Surface energy and electron affinity of films with (010) faces

For 10 films with (010) faces, the table gives the surface energy and electron affinity as calculated with r2SCAN+D3(BJ)-ATM in the unnamed code.

| crystal | crystal structure | film | surface energy (J/m²) | electron affinity (eV) |
|---|---|---|---|---|
| Na5LiC6(010) | Imm2 | 6.1 Å | 0.54 | 0.944 |
| Y2ScInN4(010) | C2/m | 5.0 Å | 2.68 | 3.047 |
| SrCaZn4P4(010) | C2/m | 6.0 Å | 0.98 | 3.115 |
| TaNbO5(010) | P2_1/m | 5.7 Å | 0.88 | 3.558 |
| AlGa3As2P2(010) | Cm | 3.9 Å | 0.77 | 3.648 |
| Ta2O5(010) | Cmmm | 13.0 Å | 0.91 | 4.473 |
| NbVO5(010) | Cm | 3.7 Å | 0.66 | 4.518 |
| NbGaO4(010) | P2/c | 11.1 Å | 1.37 | 4.542 |
| Cu2GeS3(010) | Cc | 5.7 Å | 0.59 | 5.280 |
| Ga2O3(010) | Pbcn | 10.0 Å | 1.92 | 5.323 |

The electron affinity ranges from 0.944 eV for Na5LiC6(010) to 5.323 eV for Ga2O3(010). No clear connection between the surface energy and the electron affinity can be seen here.